## Calculated distance to the site's neighbours, gap between filled and empty levels and change in volume per atom of sulfur-doped crystals that contain tellurium

Using PBE+D3(BJ) as implemented in VASP 6.6.1, we computed the distance to the site's neighbours, gap between filled and empty levels and change in volume per atom of 11 sulfur-doped crystals that contain tellurium. The table below summarizes these values.

```json
[
  {"crystal": "GaInTeSe", "crystal structure": "P-6m2", "defect": "S-doped, cell of 32 atoms", "mean distance to neighbours (Å)": 2.537, "gap between filled and empty levels (eV)": 0.000, "change in volume (%)": -1.553},
  {"crystal": "Mo4Te3Se5", "crystal structure": "P3m1", "defect": "S-doped, cell of 36 atoms", "mean distance to neighbours (Å)": 2.405, "gap between filled and empty levels (eV)": 0.356, "change in volume (%)": -0.524},
  {"crystal": "Ga3InTe4", "crystal structure": "P3m1", "defect": "S-doped, cell of 32 atoms", "mean distance to neighbours (Å)": 2.554, "gap between filled and empty levels (eV)": 0.262, "change in volume (%)": -1.565},
  {"crystal": "MoTeSe", "crystal structure": "R3m", "defect": "S-doped, cell of 48 atoms", "mean distance to neighbours (Å)": 2.403, "gap between filled and empty levels (eV)": 0.647, "change in volume (%)": -0.683},
  {"crystal": "Sc2BiSbTe2Se4", "crystal structure": "P1", "defect": "S-doped, cell of 30 atoms", "mean distance to neighbours (Å)": 2.667, "gap between filled and empty levels (eV)": 0.516, "change in volume (%)": -1.038},
  {"crystal": "Mo2TeSe3", "crystal structure": "P3m1", "defect": "S-doped, cell of 24 atoms", "mean distance to neighbours (Å)": 2.416, "gap between filled and empty levels (eV)": 0.591, "change in volume (%)": -0.771},
  {"crystal": "WMo3TeSe7", "crystal structure": "Cm", "defect": "S-doped, cell of 24 atoms", "mean distance to neighbours (Å)": 2.409, "gap between filled and empty levels (eV)": 0.703, "change in volume (%)": -0.728},
  {"crystal": "BiTe", "crystal structure": "P-3m1", "defect": "S-doped, cell of 36 atoms", "mean distance to neighbours (Å)": 2.801, "gap between filled and empty levels (eV)": 0.077, "change in volume (%)": -1.050},
  {"crystal": "BiSb5Te6", "crystal structure": "P3m1", "defect": "S-doped, cell of 36 atoms", "mean distance to neighbours (Å)": 2.707, "gap between filled and empty levels (eV)": 0.099, "change in volume (%)": -0.971},
  {"crystal": "Bi3Sb3Te5Se4", "crystal structure": "Cm", "defect": "S-doped, cell of 30 atoms", "mean distance to neighbours (Å)": 3.020, "gap between filled and empty levels (eV)": 0.074, "change in volume (%)": -0.561},
  {"crystal": "WMoTeSe3", "crystal structure": "P3m1", "defect": "S-doped, cell of 24 atoms", "mean distance to neighbours (Å)": 2.421, "gap between filled and empty levels (eV)": 0.629, "change in volume (%)": -0.689}
]
```

Crystals with a larger distance to the site's neighbours tend to have a smaller gap between filled and empty levels. An exception is S-doped BiSb5Te6: its distance to the site's neighbours is larger than that of S-doped GaInTeSe (2.707 Å against 2.537 Å), yet its gap between filled and empty levels is larger (0.099 eV against 0.000 eV). The comparison of S-doped WMoTeSe3 with S-doped Mo4Te3Se5 departs from the tendency as well, since S-doped WMoTeSe3 has the larger distance to the site's neighbours, 2.421 Å compared with 2.405 Å, while its gap between filled and empty levels is larger, at 0.629 eV against 0.356 eV. With an almost equal distance to the site's neighbours, 2.405 Å for S-doped Mo4Te3Se5 and 2.409 Å for S-doped WMo3TeSe7, the two crystals still differ clearly in their gap between filled and empty levels: 0.356 eV against 0.703 eV.